**Calculated mean nearest-neighbour distance and band gap of crystals with the half-Heusler structure that contain ruthenium**

For 10 crystals with the half-Heusler structure that contain ruthenium, the table gives mean nearest-neighbour distance and band gap. The values come from r2SCAN calculations run in VASP. The column of mean atomic mass is taken from the formulas alone.

| crystal | mean nearest-neighbour distance (Å) | mean atomic mass (u) | band gap (eV) |
|---|---|---|---|
| AlCuRu | 2.4375 | 63.9 | 0.00 |
| TaRuBi | 2.7159 | 163.7 | 0.82 |
| TaRuSb | 2.6664 | 134.6 | 0.85 |
| VRuSi | 2.4644 | 60.0 | 0.00 |
| AlCoRu | 2.4752 | 62.3 | 0.00 |
| NiRuSi | 2.3691 | 62.6 | 0.00 |
| TaRuAs | 2.5721 | 119.0 | 0.86 |
| ZrRuTe | 2.7254 | 106.6 | 1.37 |
| NbRuSb | 2.6683 | 105.2 | 0.56 |
| TaRuP | 2.5225 | 104.3 | 0.77 |

- Crystals with a larger mean nearest-neighbour distance mostly have a larger band gap as well.
- TaRuBi and TaRuAs go against this: TaRuBi has the larger mean nearest-neighbour distance of the two (2.7159 Å against 2.5721 Å), yet its band gap is smaller, 0.82 eV against 0.86 eV.
- The mean nearest-neighbour distance is largest for ZrRuTe and smallest for NiRuSi, at 2.7254 Å and 2.3691 Å respectively.
- The mean nearest-neighbour distance increases step by step along TaRuP 2.5225 Å, TaRuAs 2.5721 Å, TaRuSb 2.6664 Å, TaRuBi 2.7159 Å, in which a single element moves down its group.
- The mean nearest-neighbour distance barely separates TaRuBi (2.7159 Å) from ZrRuTe (2.7254 Å), whereas the band gap does: 0.82 eV against 1.37 eV.